Band gap, Debye temperature, longitudinal speed of sound and Young's modulus across crystals of space group Cmmm that contain oxygen

The table collects r2SCAN results from the unnamed code for the band gap, Debye temperature, longitudinal speed of sound and Young's modulus of 9 crystals of space group Cmmm that contain oxygen.

```
crystal    band gap (eV)  elastic Debye temperature (K)  longitudinal speed of sound (km/s)  Young's modulus (GPa)
LaWO4               0.00                            363                                 5.7                  140.6
TaIrO4              0.00                            354                                 5.7                  166.7
ScWO4               0.00                            539                                 7.0                  246.3
BaSrHf2O6           4.22                            493                                 6.2                  257.4
WMo2O9              0.26                            656                                 8.3                  285.7
W2MoO9              0.56                            616                                 7.8                  294.9
VSnO4               0.60                            665                                 8.1                  300.9
GeSnO4              1.83                            636                                 7.6                  302.1
SiGeO4              4.06                            945                                 9.9                  451.9
```

In most cases, the crystal with the higher Young's modulus also has the larger band gap. VSnO4 departs from this trend: its Young's modulus is higher than that of BaSrHf2O6 (300.9 GPa against 257.4 GPa), yet its band gap is smaller (0.60 eV against 4.22 eV). The 4 crystals that contain tungsten have a mean band gap of 0.21 eV, and the others one of 2.14 eV.